### Computed values for point defects in crystals that contain zirconium: change in volume per atom and density of states near the Fermi level

We look at 11 point defects in crystals that contain zirconium in this table. The columns hold the change in volume per atom and density of states near the Fermi level. Every value was calculated with the unnamed plane-wave code using r2SCAN.

| crystal | crystal structure | defect | change in volume (%) | DOS within 0.4 eV of the Fermi level (states/eV per atom) |
|---|---|---|---|---|
| Zr5Te4 | I4/m | Hf-doped, cell of 27 atoms | −0.34 | 0.6 |
| ZrTi2Ga4 | I4/mmm | Ta-doped, cell of 28 atoms | −1.30 | 0.6 |
| Zr3CN | R3c | O-doped, cell of 30 atoms | −0.64 | 0.5 |
| ZrAg | P4/nmm | In-doped, cell of 32 atoms | 0.85 | 0.5 |
| ZrPt3Si4 | Pm | As-doped, cell of 32 atoms | 0.99 | 0.4 |
| Zr2SnC | P6_3/mmc | B-doped, cell of 32 atoms | 0.89 | 0.3 |
| ZrHfTiN3 | P3m1 | 25% Sc | −0.60 | 0.3 |
| ZrN | rock salt | B-doped, cell of 32 atoms | 1.24 | 0.3 |
| ZrTa5C6 | P-3m1 | B-doped, cell of 48 atoms | 0.34 | 0.3 |
| Zr2CN | R-3m | Si-doped, cell of 32 atoms | 2.99 | 0.3 |
| Zr4HfC2N3 | Cm | P-doped, cell of 30 atoms | 2.87 | 0.2 |

- A rough rule holds in this set. A higher density of states near the Fermi level tends to come with a smaller change in volume per atom. Treat it as a tendency only.
- Not every pair follows the trend. For In-doped ZrAg the density of states near the Fermi level is 0.5 states/eV per atom and the change in volume per atom is 0.85 %. For ZrHfTiN3 with 25% Sc they are 0.3 states/eV per atom and −0.60 %. So In-doped ZrAg has the higher density of states near the Fermi level, but its change in volume per atom is larger.
- For Si-doped Zr2CN the change in volume per atom is 2.99 %. No crystal in the table goes above that. For Ta-doped ZrTi2Ga4 it is −1.30 %, and none goes below.